Below, mean nearest-neighbour distance and surface energy for 17 films that contain zinc. All of it was calculated in UPET at the PET-OMAD-S level.

| crystal | crystal structure | film | mean nearest-neighbour distance (Å) | surface energy (J/m²) |
|---|---|---|---|---|
| MgZn2CdO4(010) | Amm2 | 7.9 Å | 1.90 | 2.453 |
| MgZn3O4(11-20) | R-3m | 7.6 Å | 2.04 | 1.755 |
| Ti2ZnPd(110) | P4/mmm | 4.5 Å | 2.65 | 1.633 |
| MgZnO2(11-20) | P3m1 | 9.8 Å | 1.93 | 1.250 |
| ZnAl4Cu(100) | I422 | 6.1 Å | 2.50 | 1.109 |
| CaZn2P2(10-11) | P-3m1 | 9.2 Å | 2.45 | 1.052 |
| Li2MgZnAg4(10-10) | R-3m | 6.6 Å | 2.63 | 1.004 |
| LiZn(001) | Fd-3m | 7.4 Å | 2.59 | 0.936 |
| ZnSiBiAs(11-20) | R3m | 8.3 Å | 2.43 | 0.558 |
| ZnS(11-20) | wurtzite | 7.6 Å | 2.26 | 0.454 |
| Zn3SeS2(11-20) | P3m1 | 7.7 Å | 2.29 | 0.440 |
| NaZnSb(100) | P4/nmm | 11.2 Å | 2.82 | 0.418 |
| MgZn2Te3(100) | Imm2 | 6.5 Å | 2.62 | 0.337 |
| ZnTe(110) | zinc blende | 17.3 Å | 2.60 | 0.318 |
| ZnCd2Se2S(010) | Cm | 4.2 Å | 2.37 | 0.314 |
| ZnSe(10-10) | wurtzite | 3.5 Å | 2.36 | 0.303 |
| Zn3HgS4(11-20) | P3m1 | 3.9 Å | 2.27 | 0.302 |

NaZnSb(100) has the largest mean nearest-neighbour distance in the table, 2.82 Å, while MgZn2CdO4(010) has the smallest, 1.90 Å. Knowing the mean nearest-neighbour distance here tells you little about the surface energy. Ti2ZnPd(110) and MgZn2Te3(100) match in mean nearest-neighbour distance, 2.65 Å to 2.62 Å, yet differ clearly in surface energy, 1.633 J/m² to 0.337 J/m².